## The change in volume per atom, maximum gap near the Fermi level and distance to the site's neighbours of point defects in crystals that contain gallium

This table collects the change in volume per atom, maximum gap near the Fermi level and distance to the site's neighbours of 9 point defects in crystals that contain gallium. Each value was calculated in GPAW with PBEsol.

| crystal | crystal structure | defect | change in volume (%) | max. gap near the Fermi level (eV) | mean distance to neighbours (Å) |
|---|---|---|---|---|---|
| Ga2CdS4 | I-4 | 10% Si | 0.8 | 2.09 | 2.167 |
| ScAlGaN3 | P3m1 | Zr-doped, cell of 24 atoms | 0.8 | 1.06 | 2.202 |
| NaGaH4 | Cmcm | Li-doped, cell of 36 atoms | −3.5 | 4.28 | 2.290 |
| Ga3AlAs4 | Pm | Si-doped, cell of 32 atoms | 0.0 | 0.64 | 2.401 |
| AlGa2As3 | I-4m2 | 6.67% Ge, −1.2% biaxial strain in the (001) plane | 0.3 | 0.81 | 2.428 |
| Al4GaAs5 | R3m | S-doped, cell of 30 atoms | −0.6 | 1.13 | 2.447 |
| AlGaAg2Se4 | I-4 | Cd-doped, cell of 32 atoms | 1.1 | 0.61 | 2.600 |
| Ga2HgSe4 | I-4 | Cd-doped, cell of 35 atoms | −0.1 | 0.89 | 2.629 |
| AlGa4As5 | Imm2 | Sn-doped, cell of 30 atoms | 2.6 | 0.42 | 2.631 |

The maximum gap near the Fermi level and the distance to the site's neighbours tend to move in opposite directions: where the maximum gap near the Fermi level is larger, the distance to the site's neighbours is mostly smaller. One counterexample is S-doped Al4GaAs5, whose maximum gap near the Fermi level of 1.13 eV is larger than that of Si-doped Ga3AlAs4 (0.64 eV). Its distance to the site's neighbours of 2.447 Å is nevertheless larger than the 2.401 Å found for Si-doped Ga3AlAs4.